Computed volume per atom, minimum direct gap and density of crystals of space group R3

We calculated the volume per atom, minimum direct gap and density of 7 crystals of space group R3 with WC in SIESTA 5.4.2. The table gives the values.

| crystal | volume per atom (Å³) | minimum direct gap (eV) | density (g/cm³) |
|---|---|---|---|
| YAl3O6 | 9.680 | 4.9 | 4.6 |
| HfZn2SiO6 | 9.999 | 3.5 | 7.2 |
| HfZn2GeO6 | 10.606 | 3.0 | 7.5 |
| ScGa2InO6 | 11.015 | 2.8 | 6.0 |
| HfZn2SnO6 | 11.488 | 2.6 | 7.6 |
| HfCd2SnO6 | 13.069 | 1.7 | 7.9 |
| NaNb2CuO6 | 11.410 | 0.8 | 5.4 |

Crystals with a larger minimum direct gap mostly had a smaller volume per atom. HfZn2SnO6 did not follow this tendency. Its minimum direct gap was larger than that of NaNb2CuO6 (2.6 eV against 0.8 eV), yet its volume per atom was larger, at 11.488 Å³ against 11.410 Å³. Along the series HfZn2SiO6 3.5 eV, HfZn2GeO6 3.0 eV, HfZn2SnO6 2.6 eV, in which one element moved down its group while the rest stayed the same, every step lowered the minimum direct gap. In this set, the minimum direct gap was largest for YAl3O6, with 4.9 eV, and smallest for NaNb2CuO6, with 0.8 eV.